The maximum gap near the Fermi level and change in volume per atom of 17 aluminium-doped crystals have been calculated with r2SCAN, using the unnamed code. The results are collected in the following table.

| crystal | crystal structure | defect | max. gap near the Fermi level (eV) | change in volume (%) |
|---|---|---|---|---|
| CdCN2 | R-3m | Al-doped, cell of 64 atoms | 2.259 | 1.5 |
| MgZn2Te3 | Imm2 | Al-doped, cell of 30 atoms | 2.006 | 1.4 |
| Mg2SiSnO6 | R3 | Al-doped, cell of 40 atoms | 4.351 | 1.3 |
| ZnCdSeS | P3m1 | Al-doped, cell of 36 atoms | 1.110 | 1.2 |
| ZnCd3SeS3 | Ima2 | Al-doped, cell of 32 atoms | 1.418 | 1.1 |
| Mg3Zn2O5 | R-3m | Al-doped, cell of 40 atoms | 3.000 | 0.7 |
| SiGe4 | R-3m | Al-doped, cell of 70 atoms | 0.612 | 0.3 |
| InCuSiSe4 | I-4 | Al-doped, cell of 35 atoms | 1.477 | 0.2 |
| MgZn5O6 | P3m1 | Al-doped, cell of 36 atoms | 1.358 | 0.0 |
| Zn3CdO4 | Pm | Al-doped, −1.5% biaxial strain in the (001) plane, cell of 32 atoms | 0.866 | -0.1 |
| GeNi2O4 | spinel | Al-doped, cell of 28 atoms | 1.839 | -0.3 |
| MnGa2Se4 | I-4 | Al-doped, cell of 35 atoms | 1.626 | -0.5 |
| ZnCdO2 | P-4m2 | Al-doped, cell of 32 atoms | 0.453 | -0.7 |
| Zn2In2CdO6 | R3m | Al-doped, cell of 44 atoms | 0.912 | -0.8 |
| In4CdP4S | R3m | Al-doped, cell of 40 atoms | 1.021 | -1.2 |
| CdCu2SnSe4 | I-42m | Al-doped, cell of 32 atoms | 0.403 | -1.8 |
| CaHgGeSe3 | P-6 | Al-doped, cell of 36 atoms | 0.765 | -2.0 |

Where the maximum gap near the Fermi level is larger, the change in volume per atom is mostly larger too. One exception is given by Al-doped GeNi2O4, whose maximum gap near the Fermi level (1.839 eV) is larger than that of Al-doped ZnCdSeS (1.110 eV) while its change in volume per atom (-0.3 %) is smaller than that of Al-doped ZnCdSeS (1.2 %). A deviation of the same kind is observed for Al-doped MnGa2Se4 relative to Al-doped SiGe4. The maximum gap near the Fermi level of Al-doped MnGa2Se4 is larger, at 1.626 eV against 0.612 eV, but a smaller change in volume per atom is obtained for it (-0.5 % against 0.3 %).